### Minimum direct gap, volume per atom, formation energy and minimum optical phonon frequency of crystals that contain oxygen

We calculated the minimum direct gap, volume per atom, formation energy and minimum optical phonon frequency of 13 crystals that contain oxygen with LDA, using VASP, and the results are collected in the following table.

```
crystal                    minimum direct gap (eV)  volume per atom (Å³)  formation energy (eV/atom)  min. optical phonon at Γ (cm⁻¹)
MgSiO3 (R-3)                                  6.57                  8.61                     -3.1854                            295.8
MgTiO3 (R-3)                                  3.61                  9.91                     -3.3811                            231.9
SrMgO2 (R-3m)                                 3.74                 12.54                     -2.9290                            162.9
SnO2 (I4_1/amd)                               2.09                 13.47                     -1.9679                            148.7
ZrHf2TiO8 (P-42m)                             3.40                 10.36                     -3.8302                            109.9
HfSiO4 (I4_1md)                               3.18                  9.92                     -3.3890                            -31.1
SnPbO3 (Amm2)                                 2.55                 13.45                     -1.7351                            -54.2
TaAlO4 (P-4m2)                                3.00                  9.54                     -3.1652                            -79.0
MgSnO3 (P4mm)                                 1.48                 13.22                     -2.0854                           -138.8
Sr3ZrTi2O9 (Cmmm)                             2.45                 12.29                     -3.6040                           -179.0
W3MoO12 (I4mm)                                0.32                 13.65                     -2.4335                           -186.5
ScAlO3 (cubic perovskite)                     2.25                  9.18                     -3.3068                           -265.8
LiHf2BiO6 (Fm-3m)                             1.03                 13.10                     -2.8327                           -301.1
```

The minimum optical phonon frequency is highest for MgSiO3 (295.8 cm⁻¹) and lowest for LiHf2BiO6 (-301.1 cm⁻¹). The data suggest that the minimum direct gap is generally larger in crystals whose minimum optical phonon frequency is higher. Not all crystals follow this pattern. The minimum optical phonon frequency is higher for SnO2 (148.7 cm⁻¹) than for TaAlO4 (-79.0 cm⁻¹), whereas the minimum direct gap of SnO2 (2.09 eV) is smaller than that of TaAlO4 (3.00 eV).

Negative entries in the table of phonon frequencies are to be read as imaginary frequencies, and their presence shows that the structure in question is not stable as given.